Below are the band gap and surface energy of 18 films with (100) faces that contain oxygen. Each value comes from a PBE calculation carried out in GPAW 26.7.0.

```
crystal         crystal structure    film  band gap (eV)  surface energy (J/m²)
TaCrO4(100)                  Cmmm  13.0 Å            0.0                  1.436
Sr2CuO3(100)                 Immm   3.6 Å            0.0                  0.825
TiWO4(100)                  I-4m2   7.9 Å            0.0                  0.789
IrO2(100)                P4_2/mnm  11.4 Å            0.0                  1.926
ZnTeO4(100)                  Pnma   9.7 Å            0.0                  1.220
Ti2O3(100)                   Pnma   3.9 Å            0.5                  0.945
CaSc2CO2(100)              I4/mmm   3.9 Å            0.5                  0.823
Mg2Zn3O5(100)                C2/m   3.4 Å            0.8                  0.837
WO3(100)                   P4/ncc   8.0 Å            1.7                  0.726
TiWO5(100)                 Pmn2_1   5.7 Å            1.9                  0.568
ScInO3(100)                  C2/m  11.5 Å            2.4                  0.997
SiGeN2O(100)                 P2_1   9.7 Å            2.7                  1.578
Sr2TiSnO6(100)               I4/m   5.7 Å            3.0                  0.802
HfTiO4(100)                 I-4m2   7.8 Å            3.0                  0.641
ZrHfTi2O8(100)              I-4m2   3.4 Å            3.3                  0.758
ZrHfO4(100)                  P2_1  10.2 Å            3.5                  1.515
HfO2(100)                P4_2/mnm   9.7 Å            4.1                  1.237
SiO2(100)                I4_1/amd   7.1 Å            4.3                  1.063
```

At 1.926 J/m², the surface energy of IrO2(100) is the highest in the table. At the other end stands TiWO5(100), whose surface energy of 0.568 J/m² is the lowest. Knowing the surface energy of one of these crystals tells us little about its band gap. The 6 crystals that contain titanium have a mean surface energy of 0.750 J/m², against 1.182 J/m² for the others. Although the surface energy of ZnTeO4(100) (1.220 J/m²) is close to that of HfO2(100) (1.237 J/m²), their band gaps differ clearly: 0.0 eV against 4.1 eV.